**Computed lattice parameter c and mean nearest-neighbour distance in crystals of the CdI2 type**

This table gives calculated values of the lattice parameter c and mean nearest-neighbour distance for 11 crystals of the CdI2 type. The calculations used r2SCAN as implemented in the unnamed plane-wave code.

| crystal | c (Å) | mean nearest-neighbour distance (Å) |
|---|---|---|
| Ti2C | 4.9154 | 2.1127 |
| Hf2C | 5.3018 | 2.2737 |
| Zr2C | 5.4518 | 2.3026 |
| Al2Co | 6.1251 | 2.4529 |
| NiTe2 | 5.4107 | 2.5818 |
| Zr2S | 5.6574 | 2.5857 |
| In2Ni | 6.4361 | 2.6359 |
| In2Cu | 6.3255 | 2.7061 |
| PtTe2 | 5.5175 | 2.7064 |
| LiAg2 | 6.9502 | 2.7842 |
| BaSn2 | 5.6204 | 3.1404 |

As a rule, the crystals with the larger lattice parameter c are also those whose mean nearest-neighbour distance is larger. One counterexample is In2Ni, whose lattice parameter c of 6.4361 Å is larger than that of BaSn2 (5.6204 Å), although its mean nearest-neighbour distance, 2.6359 Å, is smaller than the 3.1404 Å of BaSn2. No steady trend in mean nearest-neighbour distance appears in Ti2C 2.1127 Å, Zr2C 2.3026 Å, Hf2C 2.2737 Å, even though only one element moves down its group. The mean nearest-neighbour distance ranges from 2.1127 Å for Ti2C to 3.1404 Å for BaSn2.